On the elastic constant C13, electronic permittivity and elastic constant C33 of crystals that contain magnesium

In this table you will find 12 crystals that contain magnesium. I computed their elastic constant C13, electronic permittivity and elastic constant C33 with PBEsol, running the unnamed code.

```
crystal              C13 (GPa)  electronic relative permittivity  C33 (GPa)
MgZnO2 (P-4m2)           117.6                               3.8      147.7
MgSc2HfO6 (R3)           102.9                               4.4      245.8
Mg3ZnGe2O8 (R-3m)        100.0                               3.7      313.0
Mg2GaIn3O8 (R-3m)         93.5                               4.0      253.0
Mg2TiSnO6 (R3)            86.3                               4.4      240.7
MgZnO2 (R3m)              82.5                               3.9      220.7
MgMoO4 (I4_1/a)           78.5                               4.6      126.6
Mg2Zn3SeS4 (I-4m2)        56.1                               5.4       90.8
Ba2MgS3 (P-3m1)           39.3                               5.6       89.0
Mg2Zn2CdTe5 (I-4m2)       35.4                               7.5       57.1
NaMg2AlTe4 (I-42m)        28.2                               5.7       29.7
KMgScN2 (P-4m2)            9.8                               4.7       68.7
```

I find the highest electronic permittivity for Mg2Zn2CdTe5, at 7.5, and the lowest for Mg3ZnGe2O8, at 3.7. As a rough rule, the higher the electronic permittivity, the lower the elastic constant C33, with some exceptions. Compare MgSc2HfO6 and MgZnO2 (P-4m2). The electronic permittivity is 4.4 for MgSc2HfO6 and 3.8 for MgZnO2 (P-4m2), the elastic constant C33 245.8 GPa and 147.7 GPa. Here the crystal with the higher electronic permittivity has the higher elastic constant C33, contrary to the trend. The mean electronic permittivity is 4.1 for the 7 crystals that contain oxygen and 5.8 for all others.